### Crystals of three elements: calculated minimum direct gap, effective electron mass and mean nearest-neighbour distance

The table lists the minimum direct gap, effective electron mass and mean nearest-neighbour distance of 7 crystals of three elements, calculated with r2SCAN in VASP 6.6.1. The mean atomic mass requires no calculation beyond the formula itself.

| crystal | minimum direct gap (eV) | mean atomic mass (u) | electron mass (mₑ) | mean nearest-neighbour distance (Å) |
|---|---|---|---|---|
| CuBSe2 (I-42d) | 1.7 | 58 | 0.4 | 2.16 |
| Si2GeN4 (Imma) | 2.5 | 26 | 0.3 | 1.82 |
| CsRbS (P4/nmm) | 2.5 | 83 | 0.4 | 3.26 |
| CsGaCl3 (Fm-3m) | 2.7 | 62 | 0.4 | 2.70 |
| Na2CO3 (P6_3/mmc) | 4.0 | 18 | 0.6 | 1.68 |
| Li2MoO4 (spinel) | 4.4 | 25 | 2.3 | 1.88 |
| Li2CO3 (P6_3/mmc) | 4.9 | 12 | 1.0 | 1.61 |

Crystals with a larger minimum direct gap mostly have a larger effective electron mass as well, though not without exception. The tendency does not hold for Si2GeN4 and CuBSe2. With 2.5 eV against 1.7 eV, Si2GeN4 leads in minimum direct gap, while its effective electron mass of 0.3 mₑ is smaller than the 0.4 mₑ of CuBSe2. The largest effective electron mass in the table belongs to Li2MoO4 (2.3 mₑ), the smallest to Si2GeN4 (0.3 mₑ).